I used VASP 6.6.1 with MS2 to calculate the minimum direct gap and electron affinity of the 10 films with (11-20) faces in this table. Before these calculations I had relaxed all crystal structures with PBEsol.

| crystal | crystal structure | film | minimum direct gap (eV) | electron affinity (eV) |
|---|---|---|---|---|
| Al2SbAs(11-20) | P3m1 | 10.4 Å | 1.5 | 3.95 |
| GaInSb2(11-20) | R3m | 8.9 Å | 1.0 | 3.95 |
| AlIn4AsP4(11-20) | R3m | 6.2 Å | 0.8 | 4.71 |
| AlBBiAs(11-20) | R3m | 3.9 Å | 1.5 | 3.76 |
| In3SbAsP(11-20) | P3m1 | 6.5 Å | 0.6 | 4.60 |
| InAlSb2(11-20) | R3m | 4.5 Å | 1.6 | 3.71 |
| Al2GaP2N(11-20) | P3m1 | 5.5 Å | 1.0 | 4.63 |
| MgGeN2(11-20) | P3m1 | 9.6 Å | 1.0 | 3.94 |
| Sn2SeS(11-20) | R-3m | 8.3 Å | 0.9 | 3.81 |
| BaTiSe3(11-20) | P3m1 | 6.8 Å | 1.5 | 3.61 |

- Sorting by electron affinity roughly reverses the order by minimum direct gap, since larger electron affinities tend to come with smaller minimum direct gaps.
- I note Al2SbAs(11-20) against Sn2SeS(11-20) as an exception: the electron affinity is 3.95 eV vs. 3.81 eV, so the electron affinity of Al2SbAs(11-20) is larger, while its minimum direct gap, 1.5 eV, is larger than the 0.9 eV I get for Sn2SeS(11-20).
- Of all entries, AlIn4AsP4(11-20) comes out with the largest electron affinity (4.71 eV). The smallest electron affinity is that of BaTiSe3(11-20), at 3.61 eV.
- Al2SbAs(11-20) and MgGeN2(11-20) have nearly the same electron affinity (3.95 eV and 3.94 eV) but clearly different minimum direct gaps: 1.5 eV and 1.0 eV.
- I split the table: the 3 crystals that contain phosphorus average 4.65 eV in electron affinity, the remaining ones 3.82 eV.